## Results for lattice parameter a, Fermi velocity and density of states near the Fermi level of crystals with the half-Heusler structure

In the table that follows, 8 crystals with the half-Heusler structure are listed together with their lattice parameter a, Fermi velocity and density of states near the Fermi level, as calculated with HSEsol in the unnamed code.

| crystal | a (Å) | mean Fermi velocity (×10⁵ m/s) | DOS within 0.2 eV of the Fermi level (states/eV per atom) |
|---|---|---|---|
| InAuSn | 6.57 | 12.8 | 0.3 |
| LiInSn | 6.41 | 12.6 | 0.4 |
| InCuSn | 6.31 | 13.1 | 0.3 |
| InNiSn | 6.09 | 12.7 | 0.3 |
| PtSiGe | 5.83 | 11.0 | 0.3 |
| PdPtSi | 5.63 | 7.6 | 0.4 |
| PtRhSi | 5.56 | 11.3 | 0.3 |
| CoPtSi | 5.40 | 9.6 | 0.3 |

A tendency is seen for the lattice parameter a to increase with the Fermi velocity: crystals with a higher Fermi velocity mostly show a larger lattice parameter a. Comparison of InCuSn with InAuSn shows a departure from this pattern. The Fermi velocity of InCuSn is higher (13.1 ×10⁵ m/s compared with 12.8 ×10⁵ m/s), whereas its lattice parameter a is smaller (6.31 Å compared with 6.57 Å).